### Reading a table of net spin moments per atom for crystals that contain chlorine

We calculated the net spin moments per atom of 9 crystals that contain chlorine with LDA+U, running the calculations in FLEUR. The table gathers the results. The structures used here were relaxed beforehand with rev-vdW-DF2, another method. The mean atomic mass is listed for convenience. It is taken from the formula, not from the calculations.

```
crystal            net moment per atom (μB)  mean atomic mass (u)
NiCl2 (R-3m)                            0.7                    43
MnCl2 (CdI2 type)                       1.7                    42
MnSnCl6 (R3)                            0.6                    48
NiICl (R3m)                             0.7                    74
MnCl2 (C2/m)                            0.0                    42
MnCl2 (fluorite)                        1.7                    42
CoCl2 (C2/m)                            0.0                    43
CoCl2 (R-3m)                            1.0                    43
MnCdCl4 (C2/m)                          0.8                    52
```

Plotting mean atomic mass against net spin moment per atom for these crystals would give no clear trend.